The table below gives calculated values of the maximum zone-centre phonon frequency without LO shift and density for 8 crystals of three elements. All calculations used MACE-MPA-0+D3(BJ) as implemented in MACE 0.3.16.

```
crystal           max. phonon at Γ, no LO shift (cm⁻¹)  density (g/cm³)
ScAl3O6 (R-3)                                      701             3.63
CuSO3 (P2_1/m)                                     920             3.92
Al4GeO8 (C2/m)                                     854             3.94
ZnCd3Cl8 (C2/m)                                    241             3.96
Tl3BiCl6 (Fm-3m)                                   275             4.70
Zr3Ge3N8 (Imm2)                                    684             5.91
CoSbS (P2_13)                                      329             7.31
Bi3SbTe6 (R-3m)                                    163             7.54
```

Bi3SbTe6 shows the highest density in the set, 7.54 g/cm³, and ScAl3O6 the lowest, 3.63 g/cm³. There is a clear tendency for the density to be lower in crystals whose maximum zone-centre phonon frequency without LO shift is higher. Exceptions do occur. Zr3Ge3N8 has a higher maximum zone-centre phonon frequency without LO shift than ZnCd3Cl8 (684 cm⁻¹ against 241 cm⁻¹), yet its density is higher (5.91 g/cm³ against 3.96 g/cm³).